# Crystals that contain zirconium, calculated minimum optical phonon frequency, elastic constant C33 and shear modulus

Listed here are 13 crystals that contain zirconium with their minimum optical phonon frequency, elastic constant C33 and shear modulus. I obtained every value from PET-MAD-S 1.6 calculations run in UPET.

```
crystal            min. optical phonon at Γ (cm⁻¹)  C33 (GPa)  shear modulus (GPa)
ZrHfNb2N4 (P-6m2)                              103        550                  178
ZrHf2NbN4 (P-6m2)                               91        536                  178
Zr3HfN4 (P-6m2)                                102        523                  170
ZrTaN2 (P-6m2)                                 154        519                  184
Zr2Nb2CN3 (R-3m)                               106        402                  133
Zr2Mo2C3N (R-3m)                                75        395                  110
ZrNbRuC (P-6m2)                                 41        390                   72
ZrSi2C3 (P3m1)                                  35        389                   64
Zr3Si3N8 (R3)                                  110        371                   86
ZrTa2SiC4 (P3m1)                                74        289                   85
Zr2Ta (P3m1)                                    24        161                   15
ZrGa2Cu (P4/nmm)                                64        123                   46
LiZrPb2 (P4/nmm)                                37         65                   36
```

- The shear modulus is highest for ZrTaN2 and lowest for Zr2Ta.
- As a rule, a higher elastic constant C33 goes with a higher shear modulus in this table, with some exceptions.
- The tendency does not hold for ZrNbRuC and Zr3Si3N8. Although ZrNbRuC has the higher elastic constant C33, 390 GPa compared with 371 GPa, its shear modulus of 72 GPa is lower than the 86 GPa of Zr3Si3N8.
- Averaged over the 7 crystals that contain nitrogen, the shear modulus is 148 GPa. For the rest it is 53 GPa.